Below you will find 12 crystals that contain phosphorus. Their band gap and formation energy were computed with PBEsol+D3(BJ) in VASP.

| crystal | band gap (eV) | formation energy (eV/atom) |
|---|---|---|
| Al4AsP3 (P-43m) | 1.1 | -0.4696 |
| AlGa2P3 (P6_3mc) | 1.3 | -0.4106 |
| Al4As3P (P-43m) | 1.2 | -0.3962 |
| Al4As3P (Pmm2) | 1.1 | -0.3955 |
| Al4As3P (Amm2) | 1.1 | -0.3941 |
| MgGeP2 (I-42d) | 1.2 | -0.2541 |
| MgGeAsP (I2_12_12_1) | 1.1 | -0.2172 |
| Al2In4As5P (P3m1) | 0.5 | -0.1868 |
| In2AsP (R3m) | 0.2 | -0.1311 |
| In4As3P (Amm2) | 0.0 | -0.1254 |
| In3AgP2Te2 (P-4m2) | 0.0 | -0.1100 |
| GaInSbP (Pmm2) | 0.0 | -0.0690 |

Among these crystals, GaInSbP has the highest formation energy (-0.0690 eV/atom) and Al4AsP3 the lowest (-0.4696 eV/atom). On the whole, a larger band gap goes with a lower formation energy in this table. Expect some exceptions. Compare MgGeP2 with Al4AsP3: MgGeP2 has a larger band gap (1.2 eV versus 1.1 eV), and still its formation energy of -0.2541 eV/atom is higher than the -0.4696 eV/atom of Al4AsP3. The mean formation energy is -0.1245 eV/atom for the 5 crystals that contain indium and -0.3625 eV/atom for all others. Keep in mind that not every crystal listed here has necessarily been made. Some are known only from calculations, and these calculations cannot show whether they can be made.